Calculated volume per atom, Young's modulus and elastic constant C12 for crystals that contain manganese

The table below lists volume per atom, Young's modulus and elastic constant C12 for 15 crystals that contain manganese. These are calculated values, obtained with SevenNet-0 using SevenNet.

```
crystal,volume per atom (Å³),Young's modulus (GPa),C12 (GPa)
Nb2MnCoSb2 (R3m),17.90,92,129.70
MnCo6Pt (P4/mmm),11.61,146,155.66
MnCd2NiS4 (P3m1),22.14,36,42.01
MnFe2Ni (P3m1),10.71,297,225.03
MnNiO3 (R-3),9.93,162,114.41
ErMn2AlAs (I4mm),16.52,76,89.73
MnFeCo4Ni2 (P3m1),10.69,195,151.32
La2MnCoSi2 (P-4m2),20.47,57,45.63
LaMnAs (P4/nmm),20.93,51,34.24
CaMnIrP2 (I-4m2),15.39,129,75.59
TiMnO3 (R-3),11.25,133,132.50
MnNi (CsCl type),12.40,85,146.13
MnFe2NiPt2 (P4/mmm),12.38,186,245.31
Zr2NbMn8Al (P3m1),13.59,82,150.27
Mn2Co3Ni3 (P4mm),11.18,126,95.05
```

At the top end of the elastic constant C12 column sits MnFe2NiPt2 with 245.31 GPa. At the bottom end sits LaMnAs with 34.24 GPa. Crystals with a higher Young's modulus tend to have a higher elastic constant C12 as well, though this is a tendency rather than a strict rule. The trend does not hold everywhere. MnNiO3 has a higher Young's modulus than Zr2NbMn8Al (162 GPa vs. 82 GPa), and still its elastic constant C12 (114.41 GPa) is lower than that of Zr2NbMn8Al (150.27 GPa). Splitting the table helps here: the 3 crystals that contain iron average 207.22 GPa in elastic constant C12, the others 100.91 GPa. One caveat: whether all of these crystals can be made is not something this kind of calculation answers, and some exist only on paper.